### Crystals of two elements: density, maximum zone-centre phonon frequency without LO shift and minimum optical phonon frequency

We now look at 12 crystals of two elements. Their density, maximum zone-centre phonon frequency without LO shift and minimum optical phonon frequency, as given below, come from SevenNet-l3i5 calculations carried out in SevenNet.

| crystal | structure | density (g/cm³) | max. phonon at Γ, no LO shift (cm⁻¹) | min. optical phonon at Γ (cm⁻¹) |
|---|---|---|---|---|
| SrB6 | Pm-3m | 3.42 | 1156.2 | 172.71 |
| Ru3O4 | Fd-3m | 7.49 | 456.9 | -153.78 |
| EuAl4 | I4/mmm | 4.03 | 354.8 | 26.49 |
| Al2Co | CdI2 type | 4.79 | 352.8 | -66.45 |
| Co5Pd | P-6m2 | 9.40 | 309.3 | 56.83 |
| Mg2Co | P6_222 | 3.49 | 266.0 | -103.61 |
| NiCu | P4/mmm | 9.04 | 264.4 | 178.08 |
| Cr2In | I4/mmm | 8.36 | 249.0 | -94.15 |
| Fe2Ni | I4/mmm | 8.15 | 233.2 | 142.47 |
| Ge7Sn | P-43m | 5.20 | 226.6 | 66.95 |
| Ni3Bi4 | C2/m | 11.35 | 152.3 | 55.98 |
| AuSn | NiAs type | 10.98 | 109.1 | 38.44 |

Crystals with a higher density mostly have a lower maximum zone-centre phonon frequency without LO shift, although this is a tendency rather than a strict rule. An exception appears with Co5Pd and Ge7Sn. The maximum zone-centre phonon frequency without LO shift of Co5Pd is higher (309.3 cm⁻¹, against 226.6 cm⁻¹ for Ge7Sn), even though Co5Pd has the higher density (9.40 g/cm³, against 5.20 g/cm³). Among these crystals, Ni3Bi4 has the highest density, at 11.35 g/cm³, and SrB6 the lowest density, at 3.42 g/cm³. The 3 crystals that contain nickel have a mean density of 9.51 g/cm³, while the others have a mean of 6.35 g/cm³. In the table of phonon frequencies, a negative entry stands for an imaginary frequency. Such a value tells us that the structure is not stable in this form.